Results for crystals that contain bismuth: volume per atom, minimum direct gap and density

Runs with PBE in GPAW give the volume per atom, minimum direct gap and density of 10 crystals that contain bismuth shown below. The calculations do not produce the mean atomic mass. The formula determines it.

```
crystal,volume per atom (Å³),minimum direct gap (eV),mean atomic mass (u),density (g/cm³)
ScBiO3 (R3c),14.1,3.2,60,7.12
KHf2BiO6 (Amm2),14.6,3.8,70,7.99
NaNbBi2O6 (P4mm),15.1,1.8,63,6.94
SrBi2O6 (P-31m),16.6,1.5,67,6.69
NaBiBr2F2 (P4mm),20.2,1.5,72,5.89
AgBiS2 (R-3m),22.6,1.2,95,7.01
AlBiSe3 (R3c),25.8,1.1,95,6.09
Na3Li3Bi2 (P3m1),26.5,0.2,63,3.98
Ge2BiSbTeSe4 (Cm),29.5,0.3,102,5.76
ScAlBi2 (R3m),35.8,0.5,122,5.68
```

A higher density mostly goes with a larger minimum direct gap. Compare AgBiS2 with SrBi2O6: the density of AgBiS2 is higher at 7.01 g/cm³ (against 6.69 g/cm³), but its minimum direct gap of 1.2 eV is smaller than the 1.5 eV of SrBi2O6. Compare ScBiO3 and AgBiS2. Their densities nearly match at 7.12 g/cm³ and 7.01 g/cm³, while their minimum direct gaps stand clearly apart at 3.2 eV and 1.2 eV. The density ranges from 3.98 g/cm³ for Na3Li3Bi2 to 7.99 g/cm³ for KHf2BiO6. Of the crystals listed, 4 contain oxygen. Their mean density is 7.19 g/cm³, that of the others 5.73 g/cm³. Densities from PBE tend to be slightly low, because the method usually gives slightly larger volumes than measured.